### Films with (001) faces compared by electron affinity, band gap and ionisation energy

Each of the 12 films with (001) faces in the table has its electron affinity, band gap and ionisation energy listed, as calculated with PBE in GPAW.

```
crystal	crystal structure	film	electron affinity (eV)	band gap (eV)	ionisation energy (eV)
NaF(001)	rock salt	11.7 Å	1.15	5.7	6.811
CsCl(001)	rock salt	7.1 Å	1.14	4.6	5.755
BaWO4(001)	I4_1/a	6.5 Å	2.27	4.6	6.830
KI(001)	rock salt	18.0 Å	1.89	3.8	5.696
HfO2(001)	P2_1/c	13.2 Å	3.26	3.8	7.060
CsGaS2(001)	C2/c	8.3 Å	2.66	2.6	5.242
ZrTiO4(001)	P2_12_12	11.4 Å	2.15	2.5	4.689
TlBr(001)	rock salt	16.9 Å	2.98	2.4	5.406
BaSrS2(001)	–	12 Å, Ba at the surface	1.59	2.2	3.786
BaZrS3(001)	Pnma	10.6 Å	4.75	1.0	5.754
MgZnCdO3(001)	–	9 Å, Cd at the surface	4.28	0.2	4.482
ScN(001)	rock salt	6.8 Å	3.31	0.2	3.497
```

The ionisation energy ranges from 3.497 eV for ScN(001) up to 7.060 eV for HfO2(001). The ionisation energy and the band gap tend to rise together: a higher ionisation energy usually comes with a larger band gap. Compare BaZrS3(001) with CsGaS2(001). With 5.754 eV, BaZrS3(001) has a higher ionisation energy than CsGaS2(001) (5.242 eV), and still its band gap of 1.0 eV is smaller than that of CsGaS2(001), which is 2.6 eV. KI(001) and BaZrS3(001) have nearly the same ionisation energy (5.696 eV and 5.754 eV) but clearly different band gaps: 3.8 eV and 1.0 eV.